Table of volume per atom and extinction coefficient at 193 nm, crystals that contain boron

Set: 10 crystals that contain boron. Quantities: volume per atom and extinction coefficient at 193 nm. Source: r2SCAN calculations in VASP.

```
crystal              volume per atom (Å³)  extinction coefficient at 193 nm
BP (zinc blende)                    11.64                             4.742
BAs (zinc blende)                   13.71                             3.736
GaBSbAs (Pmm2)                      20.56                             2.781
NaAlAgBS4 (I-4)                     19.20                             1.486
Al3B3SbP2N3 (P31m)                  12.33                             1.457
CuBSeS (P-4)                        15.44                             1.442
AlAg2BS4 (I-4)                      18.59                             1.429
CuBSeS (I2_12_12_1)                 15.41                             1.421
ScB3N4 (P-43m)                       7.83                             1.156
CuBS2 (I-42d)                       14.05                             1.017
```

The extinction coefficient at 193 nm is highest for BP and lowest for CuBS2. The two values are 4.742 and 1.017. No clear trend links the volume per atom to the extinction coefficient at 193 nm here.